**Results for crystals that contain nitrogen, Debye temperature and density**

For 14 crystals that contain nitrogen I computed the Debye temperature and density with PET-OMAD-S in UPET, and the results are collected in the table below.

| crystal | structure | elastic Debye temperature (K) | density (g/cm³) |
|---|---|---|---|
| Ta2NbN3 | R32 | 586.0 | 12.91 |
| Hf3InN4 | Pm-3m | 468.6 | 12.46 |
| Hf2NbCN2 | Imm2 | 536.5 | 11.95 |
| TaNb5C2N4 | C2/m | 582.5 | 9.37 |
| HfNb7N8 | Cmmm | 582.6 | 9.20 |
| HfTi2V3N6 | C2/m | 689.4 | 7.66 |
| GaInAsN | R3m | 209.0 | 6.07 |
| Ga4As3N | P-43m | 353.5 | 5.54 |
| ScAlGa4N6 | P3m1 | 575.0 | 5.15 |
| Sc4GaN5 | I4/mmm | 831.6 | 4.89 |
| HfSi4GeN8 | Pm | 482.4 | 4.79 |
| Al2GaAs2N | Imm2 | 421.1 | 4.40 |
| MgGeN2 | P3m1 | 562.9 | 4.33 |
| Sc4SN3 | Pm-3m | 800.9 | 4.19 |

The density does not follow the Debye temperature in any clear way in this set. The mean Debye temperature is 327.9 K over the 3 crystals that contain arsenic and 608.9 K over the others. Ta2NbN3 and HfNb7N8 are close in Debye temperature (586.0 K compared with 582.6 K) while their density values, 12.91 g/cm³ and 9.20 g/cm³, are well apart.